**Calculated band gaps of crystals of four elements**

The table lists the band gaps of 9 crystals of four elements, calculated with PBE0 in VASP 6.6.1. Crystal structures were taken from earlier PBEsol relaxations. The mean atomic mass is taken from the formulas. It is not an output of the calculations.

| crystal | structure | band gap (eV) | mean atomic mass (u) |
|---|---|---|---|
| Li4Zn4PN3 | P-43m | 1.66 | 30.2 |
| Cs2SnI3Br3 | Fmm2 | 1.90 | 111.7 |
| Ga7SbAs2P4 | Cm | 2.18 | 63.1 |
| AlBPN | P3m1 | 2.75 | 20.7 |
| Ca6As2Br3Cl3 | P4mm | 3.26 | 52.6 |
| RbNa2BiI6 | Fm-3m | 3.95 | 110.2 |
| HfSiSn2O8 | Cmm2 | 4.55 | 47.7 |
| K4IBr2Cl | I4/mmm | 5.79 | 59.8 |
| CsRbTiF6 | P3m1 | 7.92 | 42.2 |

Values of band gap range from 1.66 eV for Li4Zn4PN3 to 7.92 eV for CsRbTiF6. The table shows no clear relation between band gap and mean atomic mass. Such calculations leave open whether all of these crystals can be made. Several are so far only on paper.